With HSEsol in VASP, the band gap and net spin moment per atom were calculated for 9 sheets that contain chlorine, and the table collects the results. The crystal structures had been relaxed beforehand with PBEsol.

| crystal | band gap (eV) | net moment per atom (μB) |
|---|---|---|
| CoCl2 | 3.672 | 1.00 |
| CrCl3 | 4.032 | 0.75 |
| CrBr2Cl | 3.397 | 0.75 |
| Cr2Br3Cl3 | 3.494 | 0.75 |
| Cr2BrCl5 | 3.740 | 0.75 |
| LaNdCl4 | 0.000 | 0.67 |
| CrPCl | 1.671 | 0.67 |
| NiCl2 | 3.887 | 0.67 |
| NiCl2O8 | 5.347 | 0.18 |

In the table, the largest band gap belongs to NiCl2O8 (5.347 eV) and the smallest band gap to LaNdCl4 (0.000 eV). No clear relation between band gap and net spin moment per atom emerges from the table.